Chlorine-doped crystals: calculated distance to the site's neighbours and change in volume per atom

The table lists the distance to the site's neighbours and change in volume per atom of 17 chlorine-doped crystals. We calculate all values with PBE in GPAW.

| crystal | crystal structure | defect | mean distance to neighbours (Å) | change in volume (%) |
|---|---|---|---|---|
| GeO2 | P4_2/mnm | Cl-doped, cell of 24 atoms | 2.31 | 8.6 |
| MgZnW2O8 | P2 | Cl-doped, cell of 24 atoms | 2.38 | 5.9 |
| CdO | rock salt | Cl-doped, cell of 32 atoms | 2.61 | 4.1 |
| Y2SiGeO7 | Cm | Cl-doped, cell of 33 atoms | 2.10 | 2.5 |
| Sn2TeSe | R-3m | Cl-doped, cell of 28 atoms | 3.20 | 2.2 |
| ZnS | P6_3mc | Cl-doped, cell of 48 atoms | 2.58 | 1.7 |
| Al2S3 | R-3c | Cl-doped, cell of 30 atoms | 2.64 | 1.5 |
| Na2Ga2Se3 | C2/m | Cl-doped, cell of 28 atoms | 2.62 | 1.4 |
| Se | Pbam | Cl-doped, cell of 32 atoms | 2.60 | 1.1 |
| ZnBeS2 | P3m1 | Cl-doped, −3% biaxial strain in the (0001) plane, cell of 36 atoms | 2.40 | 0.8 |
| Al2CS | R3m | Cl-doped, cell of 28 atoms | 2.55 | 0.4 |
| Pb2SeS | R-3m | Cl-doped, cell of 28 atoms | 3.21 | 0.4 |
| Li2S | Immm | Cl-doped, +3.6% biaxial strain in the (110) plane, cell of 48 atoms | 2.72 | 0.2 |
| Hf2S | P6_3/mmc | Cl-doped, cell of 24 atoms | 2.70 | 0.1 |
| CsK3Br4 | Im-3m | Cl-doped, cell of 32 atoms | 3.53 | -0.8 |
| Te | P3_121 | Cl-doped, cell of 27 atoms | 2.92 | -0.9 |
| NaBr | rock salt | Cl-doped, cell of 32 atoms | 2.93 | -1.0 |

A larger distance to the site's neighbours mostly goes with a smaller change in volume per atom in this set. The trend does not hold for Cl-doped Sn2TeSe and Cl-doped Al2CS. Although the distance to the site's neighbours of Cl-doped Sn2TeSe is larger (3.20 Å against 2.55 Å), its change in volume per atom is larger (2.2 % against 0.4 %). Another exception involves Cl-doped ZnBeS2 and Cl-doped CdO. Here Cl-doped CdO shows the larger distance to the site's neighbours, 2.61 Å against 2.40 Å, and nevertheless a larger change in volume per atom, 4.1 % against 0.8 % for Cl-doped ZnBeS2. The table spans change in volume per atom values between -1.0 %, for Cl-doped NaBr, and 8.6 %, for Cl-doped GeO2. Cl-doped MgZnW2O8 and Cl-doped ZnBeS2 show that a similar distance to the site's neighbours (2.38 Å, 2.40 Å) does not imply a similar change in volume per atom (5.9 %, 0.8 %). The 4 crystals that contain oxygen have a mean change in volume per atom of 5.3 %, and the remaining ones a mean change in volume per atom of 0.5 %.